CP2K 2026.2 calculations with optB88-vdW gave the effective hole mass, effective electron mass and band gap of the 9 crystals of three elements set out in the table. These runs used structures relaxed previously with PBE+D3(BJ). The mean atomic mass given in the table is simply taken from the formula of each crystal.

| crystal | hole mass (mₑ) | electron mass (mₑ) | mean atomic mass (u) | band gap (eV) |
|---|---|---|---|---|
| Bi2SeO5 (Aem2) | 1.617 | 0.62 | 72.1 | 2.753 |
| MgSnO2 (Pm) | 2.018 | 0.60 | 43.8 | 1.429 |
| Al4SeS3 (P3m1) | 0.556 | 0.51 | 35.4 | 1.357 |
| Sn3SeS5 (P3m1) | 0.584 | 0.37 | 66.2 | 0.738 |
| GaAsP2 (Cm) | 0.286 | 0.25 | 51.6 | 0.375 |
| ScInSe3 (P3m1) | 0.402 | 0.18 | 79.3 | 0.956 |
| Sb8Te3Se9 (Pm) | 0.767 | 0.15 | 103.4 | 0.527 |
| MgCdTe2 (R3m) | 0.365 | 0.14 | 98.0 | 1.201 |
| GaInSe2 (P6_3mc) | 0.117 | 0.07 | 85.6 | 0.331 |

There is a general tendency in the table for a larger effective electron mass to go with a larger band gap, although it does not hold for every pair. Compare GaAsP2 and MgCdTe2. Although GaAsP2 has the larger effective electron mass (0.25 mₑ, with 0.14 mₑ for MgCdTe2), its band gap is smaller, at 0.375 eV against 1.201 eV.